Crystals that contain germanium: calculated minimum direct gap, formation energy and static permittivity

Consider the 8 crystals that contain germanium in the table below, whose minimum direct gap, formation energy and static permittivity have been obtained from PBEsol calculations run in VASP 6.6.1.

```
crystal	minimum direct gap (eV)	formation energy (eV/atom)	static relative permittivity
Zr2HfGeO8 (I-4)	4.296	-3.1534	24.29
HfTi2GeO8 (Pmm2)	2.205	-2.8920	39.24
Hf2GeSnO8 (Cmm2)	2.479	-2.6465	21.25
TiGeO4 (Pnc2)	2.728	-2.4450	25.58
Ti2GeSnO8 (Immm)	1.517	-2.4449	115.64
Li4SiGeO6 (Cm)	4.464	-2.3318	6.54
Si2GeSnO8 (P1)	3.161	-2.1961	5.23
ZrGe3O8 (Cmmm)	1.845	-1.6976	33.77
```

As a rule, though not without exceptions, a larger minimum direct gap goes together with a lower static permittivity in this table. Zr2HfGeO8 and Hf2GeSnO8 go against this tendency. Zr2HfGeO8 has the larger minimum direct gap (4.296 eV against 2.479 eV), yet its static permittivity is higher: 24.29 against 21.25.

The static permittivity ranges from 5.23 for Si2GeSnO8 up to 115.64 for Ti2GeSnO8. Averaging the static permittivity over the 3 crystals that contain titanium gives 60.15, compared with 18.22 for the rest.